Calculated density of states near the Fermi level, maximum atomic spin moment and degree of spin polarisation near the Fermi level of crystals that contain molybdenum

For 13 crystals that contain molybdenum, we worked out the density of states near the Fermi level, maximum atomic spin moment and degree of spin polarisation near the Fermi level. The method was PBEsol, and the program was SIESTA. The table shows the values. The structures used here come from an earlier relaxation with PBE. The mean atomic mass is fixed by the formula. The calculations do not change it. These calculations do not show whether all of these crystals can be made. Some of them exist only on paper.

```
crystal,structure,mean atomic mass (u),DOS within 0.2 eV of the Fermi level (states/eV per atom),max. spin moment of an atom (μB),degree of spin polarisation (%)
TaV2MoO6,R3,47.5,0.4,1.48,75.5
Ta2CoMo,Heusler,129.2,0.7,0.92,43.5
Co2Mo,cubic Laves,71.3,1.6,0.75,30.9
Ti2Cr2MoN5,R3m,36.6,0.4,2.31,22.3
CrMoSiGe,P2_1,62.2,0.7,1.54,19.1
Ca2FeMoBi4,P-4m2,133.5,0.7,2.66,16.8
Co6WMo,P4/mmm,79.2,0.8,0.28,11.1
TiAlCoMo,F-43m,57.4,1.2,1.28,9.5
TiCrMo2B4,Amm2,41.9,0.5,0.50,8.5
NiMo,P4/mmm,77.3,1.1,0.10,8.0
MnMoB2,I4_1md,43.1,0.5,1.95,2.7
Cr2MoN3,Immm,40.3,0.4,2.48,2.3
CoRu2Mo,P-6m2,89.3,1.1,1.33,0.6
```

We see no clear link between the degree of spin polarisation near the Fermi level and the mean atomic mass here. Of all the crystals, TaV2MoO6 has the highest degree of spin polarisation near the Fermi level (75.5 %). CoRu2Mo has the lowest degree of spin polarisation near the Fermi level (0.6 %).